Using VASP with r2SCAN, I obtained work function and density of states near the Fermi level for 8 sheets that contain selenium. These are listed in the table. Before these calculations, I had relaxed the crystal structures with PBE+D3(BJ).

```
crystal,form,work function (eV),DOS within 0.2 eV of the Fermi level (states/eV per atom)
NbSe2,2 layers,5.72,0.83
TaPtSeS3,2 layers,5.01,0.59
NbWSe4,2 layers,5.56,0.49
VSe2,single layer,5.00,0.44
ReMoSe4,single layer,4.50,0.40
TaSbSe4,2 layers,5.53,0.27
YNbSe4,3 layers,5.93,0.15
ZrHf2Te3Se3,2 layers,4.97,0.11
```

The largest value of density of states near the Fermi level in this set, 0.83 states/eV per atom, is that of NbSe2. The smallest, 0.11 states/eV per atom, is that of ZrHf2Te3Se3. The density of states near the Fermi level and the work function do not appear to be related in any clear way here.